Calculated density, minimum direct gap and volume per atom for crystals that contain zirconium

6 crystals that contain zirconium were calculated with AM05 in Quantum ESPRESSO 7.5. The table gives their density, minimum direct gap and volume per atom. Mean atomic mass needs no calculation. The formula fixes it.

| crystal | structure | density (g/cm³) | mean atomic mass (u) | minimum direct gap (eV) | volume per atom (Å³) |
|---|---|---|---|---|---|
| ZrS2 | P4_2/nmc | 4.29 | 51.78 | 0.80 | 20.058 |
| Zr3HfS8 | P-43m | 4.91 | 59.05 | 0.88 | 19.986 |
| ZrSe2 | P4_2/nmc | 5.92 | 83.06 | 0.46 | 23.317 |
| Ba2ZrSnO6 | Fm-3m | 6.73 | 58.06 | 4.13 | 14.332 |
| ZrPdSi | half-Heusler | 6.84 | 75.24 | 1.21 | 18.275 |
| ZrCoBi | half-Heusler | 10.35 | 119.71 | 1.76 | 19.200 |

ZrSe2 has the largest volume per atom in the table, 23.317 Å³, and Ba2ZrSnO6 the smallest, 14.332 Å³. Crystals with a larger volume per atom mostly have a smaller minimum direct gap. Counterexample: ZrCoBi, volume per atom 19.200 Å³, minimum direct gap 1.76 eV, against ZrPdSi, volume per atom 18.275 Å³, minimum direct gap 1.21 eV. The volume per atom is larger for ZrCoBi, the minimum direct gap larger.